### Table of band gap and effective electron mass: crystals of three elements

The band gap and effective electron mass of 8 crystals of three elements were computed in VASP 6.6.1 at the PBEsol+U level and are listed here. The geometries used here were relaxed with PBE in an earlier step. The mean atomic mass column is derived from each formula rather than computed.

| crystal | band gap (eV) | mean atomic mass (u) | electron mass (mₑ) |
|---|---|---|---|
| CuBiS2 (Pnma) | 0.7 | 84.2 | 0.4 |
| ZnSiN2 (P3m1) | 1.0 | 30.4 | 0.2 |
| MgZnF4 (P-42_1m) | 5.2 | 27.6 | 0.5 |
| SiGeO4 (C2) | 4.3 | 27.5 | 0.6 |
| HfSiO4 (C2) | 4.8 | 45.1 | 0.7 |
| ZrSiO4 (C2) | 5.0 | 30.6 | 0.7 |
| Zn2CdO3 (Cmc2_1) | 0.5 | 48.5 | 0.1 |
| HfGeO4 (I4_1md) | 1.7 | 52.5 | 0.3 |

- In most pairs, the crystal with the larger effective electron mass also has the larger band gap.
- The tendency fails for HfSiO4 and MgZnF4. Although HfSiO4 has the larger effective electron mass, 0.7 mₑ against 0.5 mₑ, its band gap of 4.8 eV is smaller than the 5.2 eV of MgZnF4.
- The largest band gap in the table belongs to MgZnF4, at 5.2 eV, and the smallest to Zn2CdO3, at 0.5 eV.